Defect formation energy, maximum atomic spin moment and outward shift of the neighbours of hafnium vacancies

Calculations with PBEsol in GPAW gave the defect formation energy, maximum atomic spin moment and outward shift of the neighbours of 6 hafnium vacancies. The table below shows the results.

| crystal | crystal structure | defect | defect formation energy (eV) | max. spin moment of an atom (μB) | mean outward shift of neighbours (Å) |
|---|---|---|---|---|---|
| ZrHfSe4 | I-4m2 | Hf vacancy, cell of 29 atoms | 6.0 | 0.005 | 0.01 |
| HfSiC2 | R3m | Hf vacancy, cell of 27 atoms | 7.3 | 0.230 | -0.04 |
| YHfFe4 | F-43m | Hf vacancy, cell of 23 atoms | 2.7 | 1.794 | 0.00 |
| ZrHf2TiO8 | P-42m | Hf vacancy, cell of 23 atoms | 16.8 | 0.331 | 0.24 |
| ZrHfN2Cl2 | – | Hf vacancy, sheet, cell of 23 atoms | 12.4 | 0.170 | 0.12 |
| HfGe2N4 | R3m | Hf vacancy (6-fold site), cell of 27 atoms | 11.0 | 0.222 | 0.03 |

The table shows a tendency. The larger the outward shift of the neighbours, the higher the defect formation energy, in most cases. Compare the Hf vacancy in ZrHfSe4 and the Hf vacancy in HfSiC2. The outward shift of the neighbours is 0.01 Å for the Hf vacancy in ZrHfSe4 and -0.04 Å for the Hf vacancy in HfSiC2. The defect formation energy is 6.0 eV for the Hf vacancy in ZrHfSe4 and 7.3 eV for the Hf vacancy in HfSiC2. So the Hf vacancy in ZrHfSe4 has the larger outward shift of the neighbours but the lower defect formation energy. Averaged over the 3 crystals that contain zirconium, the defect formation energy is 11.7 eV. Averaged over the others, it is 7.0 eV. Of the crystals in the table, the Hf vacancy in ZrHf2TiO8 has the highest defect formation energy, at 16.8 eV. The Hf vacancy in YHfFe4 has the lowest, at 2.7 eV.

All defects here are neutral, and their energies refer to atoms exchanged with the pure elements.